We calculated the minimum direct gaps of 11 crystals of space group R3m with RPBE, using VASP 6.6.1. The results are shown in the table below. These calculations did not relax the structures themselves. The structures had already been relaxed with PBEsol. The mean atomic mass is not a result of the calculations. It follows directly from the chemical formula.

<table>
<tr><th>crystal</th><th>mean atomic mass (u)</th><th>minimum direct gap (eV)</th></tr>
<tr><td>Sc2O3</td><td>27.58</td><td>3.7</td></tr>
<tr><td>Mg5Zn3O8</td><td>27.85</td><td>2.5</td></tr>
<tr><td>Si3Ge</td><td>39.22</td><td>1.2</td></tr>
<tr><td>Al2AsP</td><td>39.96</td><td>2.3</td></tr>
<tr><td>ZrC</td><td>51.62</td><td>0.7</td></tr>
<tr><td>Si5Ge9</td><td>56.72</td><td>0.7</td></tr>
<tr><td>GaBAs2</td><td>57.59</td><td>0.3</td></tr>
<tr><td>Zn2SeS</td><td>60.45</td><td>1.7</td></tr>
<tr><td>CuAgBr2</td><td>82.81</td><td>0.6</td></tr>
<tr><td>Hf4SeS7</td><td>84.78</td><td>0.5</td></tr>
<tr><td>MgTiAu2Ge2</td><td>101.90</td><td>0.5</td></tr>
</table>

There is a tendency in the table: where the minimum direct gap is larger, the mean atomic mass is usually lower. It is a tendency, not a strict law, so some crystals may not follow it. We can see an exception when we compare Zn2SeS with ZrC. Zn2SeS has the larger minimum direct gap (1.7 eV against 0.7 eV), and yet its mean atomic mass of 60.45 u is higher than the 51.62 u of ZrC. Of all the crystals in the table, Sc2O3 has the largest minimum direct gap, at 3.7 eV, and GaBAs2 has the smallest minimum direct gap, at 0.3 eV.